**Computed volume per atom, formation energy and density for crystals that contain tin**

The table below gives the volume per atom, formation energy and density of 11 crystals that contain tin. All values were obtained from SevenNet-0 calculations carried out in SevenNet.

```
crystal             volume per atom (Å³)  formation energy (eV/atom)  density (g/cm³)
HgSn3Te3Se (Amm2)                  31.66                     −0.2870            6.677
CdSn2Pb3Se6 (Cmmm)                 28.27                     −0.5115            7.073
La4InSi4Sn (P4/m)                  25.47                     −0.7300            5.878
NbInSn2O6 (Amm2)                   15.46                     −1.7801            5.813
LiAlSn2O6 (Pmm2)                   12.51                     −1.7935            4.876
SiGeSn2O8 (Pm)                     10.69                     −1.8308            6.033
Si2GeSnO8 (P-4m2)                  20.89                     −2.1027            2.487
ScTaSn2O6 (Fm-3m)                  13.68                     −2.2732            6.788
BaHfSnPbO6 (P4mm)                  14.49                     −2.4152            8.457
SrAl2SnO6 (R32)                    10.72                     −2.4554            5.521
Ba3Ti2SnO9 (Cmmm)                  13.64                     −2.8298            6.251
```

In general, the volume per atom tends to be larger where the formation energy is higher. This tendency is not without exceptions. LiAlSn2O6 has a higher formation energy than BaHfSnPbO6 (−1.7935 eV/atom against −2.4152 eV/atom), yet its volume per atom is smaller (12.51 Å³ against 14.49 Å³). SiGeSn2O8 and Ba3Ti2SnO9 likewise run against the trend, since SiGeSn2O8 has the higher formation energy (−1.8308 eV/atom against −2.8298 eV/atom) but a smaller volume per atom (10.69 Å³ against 13.64 Å³). The mean formation energy is −2.1851 eV/atom for the 8 crystals that contain oxygen and −0.5095 eV/atom for those that do not. At −0.2870 eV/atom, the formation energy of HgSn3Te3Se is the highest in the set. The lowest value, −2.8298 eV/atom, belongs to Ba3Ti2SnO9.